Each of the 14 crystals of space group P6_3mc in the table has been treated with PET-OMat-S in UPET, and the elastic constant C13, Young's modulus and elastic constant C11 given there are the results of these calculations.

| crystal | C13 (GPa) | Young's modulus (GPa) | C11 (GPa) |
|---|---|---|---|
| TiCrAlC | 85.65 | 259 | 274.87 |
| Ga4SbAs3 | 18.92 | 83 | 100.43 |
| HfNiGe | 84.48 | 211 | 262.67 |
| Zr3SiC4 | 95.23 | 155 | 239.64 |
| FeBC | -0.95 | 273 | 553.31 |
| VAlC2 | 108.71 | 162 | 273.99 |
| Ga2InSb3 | 18.14 | 57 | 71.57 |
| Zn2CdO3 | 86.31 | 90 | 151.57 |
| RuBC | 149.50 | 216 | 623.24 |
| In5C3N | 52.49 | 125 | 171.63 |
| AlGaInP3 | 34.34 | 100 | 125.18 |
| VSbC2 | 66.93 | 103 | 199.78 |
| ScAlAu | 65.14 | 117 | 205.65 |
| KMgAs | 3.61 | 34 | 65.48 |

- A higher elastic constant C11 generally goes along with a higher Young's modulus in this table.
- Counter to this trend, the elastic constant C11 of VAlC2 (273.99 GPa) is higher than that of HfNiGe (262.67 GPa), and yet the Young's modulus of VAlC2 (162 GPa) is lower than that of HfNiGe (211 GPa).
- The crystals TiCrAlC and VAlC2 have nearly the same elastic constant C11 (274.87 GPa and 273.99 GPa), yet they differ clearly in Young's modulus, with 259 GPa and 162 GPa.